The table below gives the maximum atomic spin moment and maximum gap near the Fermi level of 9 point defects in crystals that contain strontium, all calculated with PBE in CP2K. Bear in mind that the structures were relaxed with a different method, PBEsol, before these runs.

| crystal | crystal structure | defect | max. spin moment of an atom (μB) | max. gap near the Fermi level (eV) |
|---|---|---|---|---|
| SrWO4 | I4_1/a | W vacancy, cell of 23 atoms | 1.484 | 1.893 |
| Sr2NiMoO6 | I4/m | Sr vacancy, cell of 39 atoms | 1.253 | 0.283 |
| SrHf2PbO6 | I-42m | V-doped, cell of 40 atoms | 1.060 | 1.717 |
| SrCdF4 | R-3m | S-doped, cell of 24 atoms | 0.917 | 2.037 |
| BaSrTi2O6 | R3m | 8.33% N | 0.822 | 0.709 |
| Sr2MgB2S6 | C2/m | N-doped, cell of 33 atoms | 0.793 | 0.857 |
| SrTiO3 | R3m | 14.3% V | 0.757 | 1.400 |
| SrSc2ZrO6 | Pmc2_1 | Sc interstitial, cell of 41 atoms | 0.603 | 3.282 |
| BaSrPI | R3m | Ba vacancy, cell of 27 atoms | 0.550 | 1.263 |

The maximum gap near the Fermi level and the maximum atomic spin moment seem to vary quite independently of each other in these crystals. The maximum atomic spin moment ranges from 0.550 μB for the Ba vacancy in BaSrPI up to 1.484 μB for the W vacancy in SrWO4.